For 8 crystals that contain titanium we computed the maximum atomic spin moment, density of states near the Fermi level and formation energy with LDA in Quantum ESPRESSO, and the results are collected in the table.

| crystal | max. spin moment of an atom (μB) | DOS within 0.2 eV of the Fermi level (states/eV per atom) | formation energy (eV/atom) |
|---|---|---|---|
| TiCrCN (P4/mmm) | 1.29 | 0.79 | -0.85 |
| TiFeNiRe (P4mm) | 1.28 | 1.22 | -0.06 |
| TiVO3 (R3c) | 0.84 | 0.55 | -2.99 |
| HfTiVO6 (P3m1) | 0.81 | 0.31 | -3.15 |
| La2TiVO6 (Fm-3m) | 0.66 | 0.45 | -3.46 |
| TiAlO3 (R3c) | 0.66 | 0.51 | -3.22 |
| TiNbO4 (P-4m2) | 0.33 | 0.79 | -3.07 |
| HfTiNbO6 (P3m1) | 0.32 | 0.48 | -3.30 |

The maximum atomic spin moment spans the range from 0.32 μB for HfTiNbO6 to 1.29 μB for TiCrCN. If you compare two crystals from the table, the one with the higher formation energy usually also has the larger maximum atomic spin moment. An example that breaks the trend is TiNbO4, which has a higher formation energy than La2TiVO6 (-3.07 eV/atom and -3.46 eV/atom) but a maximum atomic spin moment that is smaller (0.33 μB and 0.66 μB).